# Calculated density of states near the Fermi level and volume per atom of crystals that contain tellurium

The table below lists density of states near the Fermi level and volume per atom for 17 crystals that contain tellurium. All values were calculated with rev-vdW-DF2 in VASP.

```
crystal,DOS within 0.2 eV of the Fermi level (states/eV per atom),volume per atom (Å³)
Cd2SnTe2Se (P3m1),0.1,27.652
Sn2TeSe (P4mm),0.4,27.315
TaReTe2S2 (P3m1),0.9,21.901
TiWTe2S2 (P3m1),0.5,22.030
Ti2SbAsTe5 (P3m1),0.8,26.631
VTe2 (P6_3/mmc),0.4,25.122
AlCuTe2 (Amm2),0.2,25.157
TaWTe2S2 (Cm),0.7,21.891
NbPt2Te3Se3 (P3m1),0.5,23.851
NbGaTe2Se2 (P-6m2),1.1,23.930
HfTe2 (R-3m),0.3,30.890
HfTeS (P2_1/m),0.1,27.089
Cu2TeS (P4mm),0.6,19.263
Ti3Te2Se2S2 (C2/m),0.4,23.186
Cd2TeSe (C2/m),0.2,27.809
NiPTe3 (C2/m),0.6,24.779
ReTeS (P-3m1),0.7,20.762
```

The volume per atom and the density of states near the Fermi level broadly move in opposite directions: where the volume per atom is larger, the density of states near the Fermi level is mostly lower. The trend does not hold for Ti2SbAsTe5 and Ti3Te2Se2S2. Although Ti2SbAsTe5 has the larger volume per atom (26.631 Å³ versus 23.186 Å³), its density of states near the Fermi level of 0.8 states/eV per atom is higher than the 0.4 states/eV per atom of Ti3Te2Se2S2.

NbGaTe2Se2 and Cu2TeS do not follow the tendency either, since NbGaTe2Se2 has the larger volume per atom (23.930 Å³ vs. 19.263 Å³) while its density of states near the Fermi level is higher than that of Cu2TeS (1.1 states/eV per atom vs. 0.6 states/eV per atom). The mean volume per atom comes to 22.303 Å³ across the 7 crystals that contain sulfur, and to 26.314 Å³ across the others.